### Calculated mean nearest-neighbour distance and density of states near the Fermi level for crystals that contain titanium

Below you'll find 18 crystals that contain titanium with their mean nearest-neighbour distance and density of states near the Fermi level. These are calculated values. The method was revTPSS, run in VASP 6.6.1.

<table>
<tr><th>crystal</th><th>mean nearest-neighbour distance (Å)</th><th>DOS within 0.2 eV of the Fermi level (states/eV per atom)</th></tr>
<tr><td>TiC (P6_3mc)</td><td>2.0354</td><td>0.12</td></tr>
<tr><td>HfTi2C3 (P-3m1)</td><td>2.2031</td><td>0.15</td></tr>
<tr><td>TiC (rock salt)</td><td>2.1610</td><td>0.15</td></tr>
<tr><td>Ti2Ta3C5 (C2/m)</td><td>2.1816</td><td>0.30</td></tr>
<tr><td>TiNbC2 (P4/mmm)</td><td>2.1940</td><td>0.32</td></tr>
<tr><td>TiNbCN (R3m)</td><td>2.1577</td><td>0.34</td></tr>
<tr><td>TiNbCrN3 (P3m1)</td><td>2.1023</td><td>0.35</td></tr>
<tr><td>ZrTi2N3 (I4/mmm)</td><td>2.1089</td><td>0.38</td></tr>
<tr><td>TiNbWN3 (P3m1)</td><td>2.1377</td><td>0.42</td></tr>
<tr><td>ZrTiSiGe (Pmmm)</td><td>2.7110</td><td>0.50</td></tr>
<tr><td>Ti2TaVSi4 (Pmmm)</td><td>2.5361</td><td>0.53</td></tr>
<tr><td>LiTiSe2 (P-3m1)</td><td>2.6096</td><td>0.57</td></tr>
<tr><td>TiNi2Sn (Heusler)</td><td>2.6160</td><td>0.64</td></tr>
<tr><td>HfTiAsC (P3m1)</td><td>2.3244</td><td>0.74</td></tr>
<tr><td>TiGaNi2 (Heusler)</td><td>2.5149</td><td>0.82</td></tr>
<tr><td>TiRu5W4 (P4/mmm)</td><td>2.6715</td><td>0.84</td></tr>
<tr><td>Ti3In (Cu3Au type)</td><td>2.9066</td><td>1.01</td></tr>
<tr><td>Ti2Rh (I4/mcm)</td><td>2.6165</td><td>1.74</td></tr>
</table>

Crystals with a higher density of states near the Fermi level mostly have a larger mean nearest-neighbour distance as well. It is a tendency, not a strict rule. Against this, ZrTi2N3 has a higher density of states near the Fermi level than HfTi2C3 (0.38 states/eV per atom against 0.15 states/eV per atom). Its mean nearest-neighbour distance, 2.1089 Å, is smaller than that of HfTi2C3, 2.2031 Å. Likewise, TiGaNi2 and ZrTiSiGe do not follow it. For density of states near the Fermi level, TiGaNi2 comes out at 0.82 states/eV per atom and ZrTiSiGe at 0.50 states/eV per atom, so TiGaNi2 has the higher density of states near the Fermi level. For mean nearest-neighbour distance, TiGaNi2 gives 2.5149 Å and ZrTiSiGe gives 2.7110 Å, so the mean nearest-neighbour distance of TiGaNi2 is smaller. The mean nearest-neighbour distance of Ti3In is the largest here, 2.9066 Å. The mean nearest-neighbour distance of TiC (P6_3mc) is the smallest, 2.0354 Å. These results do not tell us which of the crystals can be made. Some have never been made and exist only on paper.